**Volume per atom and band gap across a set of crystals that contain sodium**

The table lists 15 crystals that contain sodium together with their volume per atom and band gap, as calculated with PBEsol in VASP 6.6.1.

```
crystal,volume per atom (Å³),band gap (eV)
Na5In3O4 (Pm),19.0,0.281
NaPbO2 (P4/mmm),13.7,0.000
NaMgBi (P4/nmm),28.5,0.147
NaLiAu2Ge2 (Imm2),18.7,0.000
NaZnHI2 (Pmmm),23.8,0.417
NaI (CsCl type),31.6,2.264
NaLaTi2O6 (Amm2),11.6,1.936
Na3P (I4/mmm),20.6,0.660
NaLi3 (Fm-3m),24.2,0.000
NaAgO (P-42m),18.8,0.721
Na2PtF6 (P-3m1),12.5,2.261
Na6CS (Pmmm),26.3,0.000
NaLaSe2 (R-3m),27.7,2.048
NaIn (Fd-3m),24.4,0.000
Na6InAuS4 (R-3),24.6,0.930
```

Compare NaLi3 and Na6InAuS4. Their volume per atom values, 24.2 Å³ and 24.6 Å³, are nearly equal, whereas their band gap values, 0.000 eV and 0.930 eV, are clearly apart. Put side by side, the volume per atom and band gap values show no clear pattern.